Below are the shortest interatomic distances of 9 crystals that contain barium, obtained from PBE calculations in the unnamed plane-wave code. The mean atomic mass is not a calculated result but follows directly from the chemical formula.

```
crystal,shortest distance (Å),mean atomic mass (u)
BaS (rock salt),3.21,84.7
BaS (zinc blende),3.05,84.7
BaF2 (fluorite),2.71,58.4
BaP3 (C2/m),2.20,57.6
BaZrO3 (cubic perovskite),2.11,55.3
BaTiHO2 (P4/mmm),1.99,43.6
BaTiO3 (R3m),1.87,46.6
BaTiO3 (Amm2),1.84,46.6
BaTiO3 (P4mm),1.81,46.6
```

Crystals with a higher mean atomic mass tend to have a larger shortest interatomic distance as well. One departure from this trend concerns BaTiO3 (Amm2) and BaTiHO2. Although the mean atomic mass of BaTiO3 (Amm2) is higher (46.6 u versus 43.6 u), its shortest interatomic distance is smaller (1.84 Å versus 1.99 Å). At the top of the shortest interatomic distance scale stands BaS (rock salt) with 3.21 Å, at the bottom BaTiO3 (P4mm) with 1.81 Å. A mean shortest interatomic distance of 1.92 Å is found for the 5 crystals that contain oxygen, compared with 2.79 Å for all others.